Calculations with PBE+D3(BJ), performed in VASP 6.6.1, provide the minimum direct gap, ionisation energy and electron affinity of the 10 films with (11-20) faces shown below. The geometries come from an earlier relaxation with LDA.

<table>
<tr><th>crystal</th><th>crystal structure</th><th>film</th><th>minimum direct gap (eV)</th><th>ionisation energy (eV)</th><th>electron affinity (eV)</th></tr>
<tr><td>TlBiTeSe(11-20)</td><td>R3m</td><td>8.7 Å</td><td>0.999</td><td>4.5</td><td>3.690</td></tr>
<tr><td>GaBSbAs(11-20)</td><td>R3m</td><td>7.6 Å</td><td>0.910</td><td>4.8</td><td>4.287</td></tr>
<tr><td>Al4C3(11-20)</td><td>R-3m</td><td>8.3 Å</td><td>1.189</td><td>4.7</td><td>3.764</td></tr>
<tr><td>GaAlP2(11-20)</td><td>P3m1</td><td>9.6 Å</td><td>1.846</td><td>5.6</td><td>3.912</td></tr>
<tr><td>MgSiO3(11-20)</td><td>R-3</td><td>9.4 Å</td><td>3.806</td><td>6.7</td><td>2.864</td></tr>
<tr><td>Mg2ZnCdO4(11-20)</td><td>P3m1</td><td>8.2 Å</td><td>1.681</td><td>5.5</td><td>3.839</td></tr>
<tr><td>InBP2(11-20)</td><td>R3m</td><td>7.2 Å</td><td>0.761</td><td>5.0</td><td>4.408</td></tr>
<tr><td>In2SbAs(11-20)</td><td>R3m</td><td>8.8 Å</td><td>0.818</td><td>4.7</td><td>3.862</td></tr>
<tr><td>GaAuTe2(11-20)</td><td>P3m1</td><td>8.8 Å</td><td>0.963</td><td>5.0</td><td>4.172</td></tr>
<tr><td>SiGe2C(11-20)</td><td>R3m</td><td>3.5 Å</td><td>0.972</td><td>4.8</td><td>4.131</td></tr>
</table>

Of the crystals listed, InBP2(11-20) has the largest electron affinity, at 4.408 eV, and MgSiO3(11-20) has the smallest, at 2.864 eV. There is a general tendency for the electron affinity to be smaller when the minimum direct gap is larger. Compared with TlBiTeSe(11-20), GaAlP2(11-20) has a larger minimum direct gap (1.846 eV versus 0.999 eV) but a larger electron affinity (3.912 eV versus 3.690 eV), contrary to the general pattern. GaAuTe2(11-20) likewise departs from the trend. Its minimum direct gap (0.963 eV) is larger than that of In2SbAs(11-20) (0.818 eV), while its electron affinity, at 4.172 eV, is larger than the 3.862 eV of In2SbAs(11-20).